**Calculated bulk modulus and density of crystals that contain platinum**

The bulk modulus and density of 17 crystals that contain platinum were calculated with UPET at the PET-MAD-S 1.6 level and are collected in the table.

```
crystal	structure	bulk modulus (GPa)	density (g/cm³)
Rb4TiPtF12	P-3m1	30.9	4.670
Sr2CdPt	R3m	34.8	5.506
HfTiPt2S8	C2/m	43.0	5.840
PdPtTe4	P2_1/c	75.0	8.989
LiInPtSn	F-43m	90.2	10.038
PdPtPbSb	P3m1	98.6	12.166
La2Al3Ga3PdPt3	P3m1	104.8	9.430
PtSbAs	P2_13	112.3	10.518
ZrPtGe	half-Heusler	142.8	10.131
AlCuAgPt	Pmmm	144.0	11.318
Ti2PtIrSi4	Pm	147.2	8.494
Pd2Pt4Si3	Amm2	156.0	13.740
HfPtSi2	Pmn2_1	160.5	11.599
AuPt	P4/mmm	171.7	19.753
AuPt	R-3m	182.7	19.946
Cu2PtRh	P4mm	189.3	13.454
PtRhMo6	P4/mmm	228.3	11.881
```

The density ranges from 4.670 g/cm³ for Rb4TiPtF12 to 19.946 g/cm³ for AuPt (R-3m). In most cases a crystal with a higher bulk modulus also has a higher density. Not every pair fits. Ti2PtIrSi4 has a bulk modulus of 147.2 GPa and PdPtPbSb one of 98.6 GPa, yet the density of Ti2PtIrSi4 (8.494 g/cm³) is lower than that of PdPtPbSb (12.166 g/cm³). PtRhMo6 and Pd2Pt4Si3 are a further exception: PtRhMo6 has the higher bulk modulus (228.3 GPa against 156.0 GPa), yet its density is lower (11.881 g/cm³ against 13.740 g/cm³). Averaged over the 3 crystals that contain titanium, the density is 6.335 g/cm³. For the others it is 12.034 g/cm³.

Whether each of these crystals can actually be made is not something these calculations show. Some exist only on paper.